A look at effective hole mass and mean nearest-neighbour distance across crystals that contain oxygen

We calculated effective hole mass and mean nearest-neighbour distance for 13 crystals that contain oxygen with AM05, using SIESTA 5.4.2, and put the results in the table below. Just to be clear, the mean atomic mass comes from the formula, not from the calculations.

```
crystal            hole mass (mₑ)  mean nearest-neighbour distance (Å)  mean atomic mass (u)
SiGeO4 (P-42_1m)              1.3                               1.8018                 27.45
SiGeSn2O8 (Cmm2)              1.6                               1.8873                 38.84
Li2HfMoO6 (R3)                2.6                               1.9469                 38.43
HfTi3O8 (Immm)                2.3                               1.9571                 37.51
MgZn4O5 (I-4m2)               0.6                               1.9777                 36.58
Cd2GeSnO6 (R3)                2.1                               2.0041                 51.22
Sr2SeSO2 (R3m)                0.9                               2.0459                 53.04
NaAgAu2O2 (Cmme)              0.4                               2.0598                 92.80
LaTa3Pb3O12 (R3m)             0.9                               2.0658                 78.70
Li2BiSbO6 (R3)                3.5                               2.0672                 44.06
HfO2 (rutile)                 1.9                               2.0799                 70.16
AgBiO2 (C2/m)                 1.4                               2.0975                 87.21
NaLu2AgO4 (I-4m2)             1.2                               2.2408                 68.10
```

Roughly speaking, crystals with a higher mean atomic mass tend to have a larger mean nearest-neighbour distance too. One exception is NaAgAu2O2 against NaLu2AgO4: NaAgAu2O2 has the higher mean atomic mass (92.80 u versus 68.10 u), but its mean nearest-neighbour distance is smaller, 2.0598 Å versus 2.2408 Å. The range of mean nearest-neighbour distance runs from 1.8018 Å for SiGeO4 up to 2.2408 Å for NaLu2AgO4.